For 19 tin interstitials, the maximum shift of a host atom and defect formation energy were calculated with PBEsol using the unnamed plane-wave code, and the results are collected in the following table.

| crystal | crystal structure | defect | max. shift of a host atom (Å) | defect formation energy (eV) |
|---|---|---|---|---|
| HfSn3SeS7 | R3m | Sn interstitial, cell of 25 atoms | 0.321 | -0.635 |
| Cu6SnO8 | Fm-3m | Sn interstitial, cell of 31 atoms | 0.056 | 0.772 |
| Cd6SnO8 | Fm-3m | Sn interstitial, cell of 31 atoms | 0.098 | 1.154 |
| Li3Ag3Sn2 | Pmm2 | Sn interstitial, −1% biaxial strain in the (001) plane, cell of 33 atoms | 2.667 | 1.647 |
| CoCu2SnS4 | I-42m | Sn interstitial, cell of 33 atoms | 1.422 | 1.827 |
| AuSn4 | C2/c | Sn interstitial, cell of 31 atoms | 2.074 | 1.901 |
| Sc2Au2GeSn | P-4m2 | Sn interstitial, cell of 25 atoms | 2.656 | 1.916 |
| Ge15Sn | P3m1 | Sn interstitial, cell of 49 atoms | 2.104 | 2.209 |
| MgSnO2 | P2_1/m | Sn interstitial, cell of 33 atoms | 1.754 | 2.351 |
| In2Ag9Sn | Cmmm | Sn interstitial, cell of 25 atoms | 1.414 | 2.631 |
| Si2Ge3Sn | P3m1 | Sn interstitial, cell of 25 atoms | 2.161 | 2.632 |
| Si3Sn | R-3m | Sn interstitial, cell of 33 atoms | 2.330 | 2.716 |
| GeSn | zinc blende | Sn interstitial, cell of 33 atoms | 0.155 | 2.728 |
| SiSn | zinc blende | Sn interstitial, cell of 33 atoms | 1.742 | 2.770 |
| PdSnS | Pca2_1 | Sn interstitial, cell of 25 atoms | 1.348 | 3.839 |
| YSn3 | Cu3Au type | Sn interstitial, cell of 33 atoms | 0.532 | 3.883 |
| SnO2 | Pbca | Sn interstitial, cell of 49 atoms | 0.684 | 4.308 |
| Cd2SnO4 | Pbam | Sn interstitial, cell of 29 atoms | 2.209 | 4.883 |
| CoSn2 | I4/mcm | Sn interstitial, cell of 25 atoms | 1.081 | 5.469 |

Comparing maximum shift of a host atom with defect formation energy across the table reveals no clear pattern. The Sn interstitial in Li3Ag3Sn2 has the largest maximum shift of a host atom in the table, 2.667 Å, and the Sn interstitial in Cu6SnO8 the smallest maximum shift of a host atom, 0.056 Å. The 3 crystals that contain silicon have a mean maximum shift of a host atom of 2.078 Å, the others one of 1.286 Å.

All defects considered here are neutral. Their energies refer to atoms exchanged with the pure elements.